The mean nearest-neighbour distance, effective electron mass and minimum direct gap shown here for 7 crystals that contain gold were obtained by calculation, with PBEsol as the method and VASP 6.6.1 as the program.

```
crystal,structure,mean nearest-neighbour distance (Å),electron mass (mₑ),minimum direct gap (eV)
LiAuCl2,P4/mmm,2.8047,0.27,0.56
RbAuSe,Cmcm,2.7598,0.36,1.95
KAuSe,Cmcm,2.7123,0.36,2.03
BaAuSF,P4/nmm,2.6314,0.30,0.51
AgAu3Bi4O8,Imm2,2.0655,0.33,1.38
Au2GeO2,C2/c,2.0109,0.74,0.91
Zr2AlAuO6,Pmm2,1.9046,0.65,1.42
```

No crystal in the table exceeds LiAuCl2 in mean nearest-neighbour distance, which reaches 2.8047 Å there, and none falls below Zr2AlAuO6, at 1.9046 Å. The mean nearest-neighbour distance and the effective electron mass tend to run against each other. Where the mean nearest-neighbour distance is larger, the effective electron mass is mostly smaller. The tendency does not always hold. For RbAuSe the mean nearest-neighbour distance is 2.7598 Å, for BaAuSF it is 2.6314 Å. The effective electron mass of RbAuSe is 0.36 mₑ, which is larger than the 0.30 mₑ of BaAuSF.